### Maximum zone-centre phonon frequency without LO shift and density of states near the Fermi level for crystals of space group I4/mmm

This data set lists the maximum zone-centre phonon frequency without LO shift and density of states near the Fermi level of 8 crystals of space group I4/mmm. All values were calculated with rev-vdW-DF2 in VASP 6.6.1.

| crystal | max. phonon at Γ, no LO shift (cm⁻¹) | DOS within 0.2 eV of the Fermi level (states/eV per atom) |
|---|---|---|
| Cd2Pd | 142.3 | 0.36 |
| Al3Mo | 370.3 | 0.78 |
| TiGe3 | 207.0 | 0.62 |
| WAs2 | 199.3 | 0.70 |
| PdSn2 | 121.7 | 0.51 |
| HfH2 | 1400.7 | 0.17 |
| PdPb2 | 105.4 | 0.60 |
| TiH2 | 1389.5 | 0.40 |

The highest maximum zone-centre phonon frequency without LO shift in the table belongs to HfH2 (1400.7 cm⁻¹), and the lowest to PdPb2 (105.4 cm⁻¹). Across these entries, maximum zone-centre phonon frequency without LO shift does not follow density of states near the Fermi level in any obvious way. Splitting the table, the 3 crystals that contain palladium average 123.1 cm⁻¹ in maximum zone-centre phonon frequency without LO shift, and the remainder 713.4 cm⁻¹.